**Table of refractive index and shear modulus, crystals that contain oxygen**

We calculated refractive index and shear modulus for 19 crystals that contain oxygen. The runs used PBEsol in VASP. Results are in the table.

```
crystal     structure  long-wavelength refractive index  shear modulus (GPa)
ZrHfTeO3         Pmm2                               3.2                   29
Y3BiSe2O4        Amm2                               2.7                   35
BaHf2PbO6        Pmm2                               2.3                   85
WPbO4          I4_1/a                               2.3                   25
YScTa2O8           P2                               2.2                   50
Hf2GeSnO8        P2/m                               2.1                  104
BaSrTaAlO6      F-43m                               2.1                  111
K2PdO2           Immm                               2.1                   15
LaScAl2O6       P-3m1                               2.1                   70
AlInO3            R3c                               2.1                  102
ScNO4        I4_1/amd                               2.1                   63
LuAl2InO6          R3                               2.0                  100
YAlO3            P3m1                               2.0                   34
Mg4TiSnO8        P2/m                               2.0                   90
Y2VAsO8         I-4m2                               2.0                   54
Mg4SiPbO8       F-43m                               2.0                   68
Si3SnO8            P2                               2.0                  152
MgZnO2         Pmn2_1                               1.9                   43
Mg4SiSnO8        P3m1                               1.8                   40
```

The shear modulus ranges from 15 GPa for K2PdO2 to 152 GPa for Si3SnO8. Knowing the shear modulus of a crystal in this table does not help predict its refractive index. For crystals that contain tin (4 of them), the average shear modulus is 96 GPa. For the others it is 59 GPa.